### Calculated bulk modulus and minimum optical phonon frequency of crystals that contain gold

We calculated the bulk modulus and minimum optical phonon frequency of 12 crystals that contain gold. The method was PBEsol, and the program was Quantum ESPRESSO.

```
crystal	structure	bulk modulus (GPa)	min. optical phonon at Γ (cm⁻¹)
TiGaAu	half-Heusler	134	181.95
HfGaAu	half-Heusler	137	156.53
HfInAu	half-Heusler	126	138.02
InAu2	I4/mmm	117	86.02
Hf2Au	I4/mmm	147	84.47
Ca2AuP	Heusler	61	81.81
Ta3Au	Pm-3n	220	77.75
GaAuS2	R-3m	81	66.53
MgScAu2	Heusler	108	65.61
ScAuTe2	R-3m	42	43.53
Ba2AuClO2	R-3m	47	42.46
NaAuSe	P6_3/mmc	42	28.91
```

Crystals with a higher bulk modulus mostly have a higher minimum optical phonon frequency as well. There are exceptions. Compare Ta3Au and HfInAu: bulk modulus 220 GPa and 126 GPa, minimum optical phonon frequency 77.75 cm⁻¹ and 138.02 cm⁻¹. Here the crystal with the higher bulk modulus has the lower minimum optical phonon frequency, against the trend.